# Computed electron affinity, ionisation energy and band gap for films with (110) faces that contain germanium

The following table gives calculated values for 14 films with (110) faces that contain germanium. The electron affinity, ionisation energy and band gap were computed with PBEsol, and all runs were performed with the unnamed code.

| crystal | crystal structure | film | electron affinity (eV) | ionisation energy (eV) | band gap (eV) |
|---|---|---|---|---|---|
| SrGeF6(110) | Fm-3m | 5.9 Å | 3.0 | 8.5 | 5.529 |
| SiGeO4(110) | I4_1md | 8.6 Å | 5.4 | 8.4 | 3.010 |
| Ca2Ge3O8(110) | C2/m | 5.1 Å | 4.0 | 7.1 | 3.092 |
| LiGe2N3(110) | Cmc2_1 | 14.3 Å | 3.2 | 5.8 | 2.526 |
| GePbSe2(110) | – | 9 Å, Ge at the surface | 4.6 | 5.2 | 0.578 |
| In2GeTe(110) | I-42d | 4.5 Å | 3.8 | 5.0 | 1.224 |
| CdGeAs2(110) | I-42d | 8.4 Å | 4.4 | 5.0 | 0.560 |
| Cd2Ge2As3N(110) | – | 8 Å, N at the surface | 4.4 | 5.0 | 0.526 |
| Ga2GeTe(110) | I-42d | 16.8 Å | 4.1 | 4.6 | 0.505 |
| GeSe2(110) | Pa-3 | 9.6 Å | 4.0 | 4.5 | 0.503 |
| SiGe(110) | zinc blende | 11.8 Å, H-capped | 3.6 | 4.4 | 0.879 |
| Cd2Ge2BiAs3(110) | – | 8 Å, Bi at the surface | 4.1 | 4.4 | 0.333 |
| Ge3Sn(110) | C2/m | 11.9 Å, H-capped | 4.0 | 4.4 | 0.438 |
| Mg2Ge(110) | antifluorite | 13.5 Å | 3.5 | 3.9 | 0.338 |

At the upper end of the range, SrGeF6(110) reaches a band gap of 5.529 eV. At the lower end stands Cd2Ge2BiAs3(110), with 0.333 eV. The table shows a tendency for ionisation energy and band gap to increase together, though not without exceptions. One departure from the trend concerns Cd2Ge2As3N(110) and SiGe(110). With an ionisation energy of 5.0 eV, Cd2Ge2As3N(110) lies above SiGe(110) at 4.4 eV, but its band gap, 0.526 eV, is smaller than that of SiGe(110), 0.879 eV.